**Calculated density, lattice parameter a and density of states near the Fermi level for crystals of space group P6_3mc that contain carbon**

This table gathers calculated density, lattice parameter a and density of states near the Fermi level for 9 crystals of space group P6_3mc that contain carbon. The calculations were done in GPAW 26.7.0 with LDA.

```
crystal,density (g/cm³),a (Å),DOS within 0.2 eV of the Fermi level (states/eV per atom)
Ge3C,5.7,3.563,0.18
WC,14.1,3.525,0.44
TiC,4.4,3.496,0.13
TaSiC2,8.1,3.181,0.34
MoSiC2,5.5,3.070,0.36
TaPC2,8.6,3.021,0.70
TiAlWC,8.7,2.974,0.41
TiRuWC,11.8,2.916,0.62
TiVWC,9.8,2.900,1.06
```

As a rule of thumb for this table, the lattice parameter a is smaller in crystals whose density of states near the Fermi level is higher. The tendency does not hold everywhere. Compare WC and TaSiC2: the density of states near the Fermi level is 0.44 states/eV per atom for WC and 0.34 states/eV per atom for TaSiC2, while the lattice parameter a is 3.525 Å for WC and 3.181 Å for TaSiC2, so the lattice parameter a of WC is larger. The largest lattice parameter a belongs to Ge3C (3.563 Å). The smallest lattice parameter a belongs to TiVWC (2.900 Å).